For 8 crystals of space group P4/mmm, the density, volume per atom and formation energy were computed with r2SCAN using the unnamed plane-wave code, and the results are collected in the following table. Unlike the other columns, the mean atomic mass is obtained directly from the composition.

| crystal | mean atomic mass (u) | density (g/cm³) | volume per atom (Å³) | formation energy (eV/atom) |
|---|---|---|---|---|
| InPt5Si | 159.76 | 16.694 | 15.9 | -0.6018 |
| Ru2SiGe | 75.71 | 9.670 | 13.0 | -0.4068 |
| LiPb2BiO6 | 72.63 | 8.182 | 14.7 | -0.9050 |
| HfRu2PbO6 | 68.38 | 9.678 | 11.7 | -1.3317 |
| BaNaTa2O6 | 61.82 | 7.879 | 13.0 | -3.0230 |
| NaLaZr2O6 | 44.03 | 5.250 | 13.9 | -3.4252 |
| MgHfAl2O6 | 35.28 | 6.204 | 9.4 | -2.9103 |
| SrTi2GeO6 | 35.20 | 4.999 | 11.7 | -2.7777 |

The smallest volume per atom was calculated for MgHfAl2O6, 9.4 Å³, whereas InPt5Si reaches the largest volume per atom in the set, 15.9 Å³. A broad positive relation between mean atomic mass and volume per atom is observed: a higher mean atomic mass mostly goes with a larger volume per atom. This does not hold for HfRu2PbO6 compared with NaLaZr2O6. With a higher mean atomic mass, 68.38 u versus 44.03 u, HfRu2PbO6 nonetheless has a smaller volume per atom, 11.7 Å³ versus 13.9 Å³.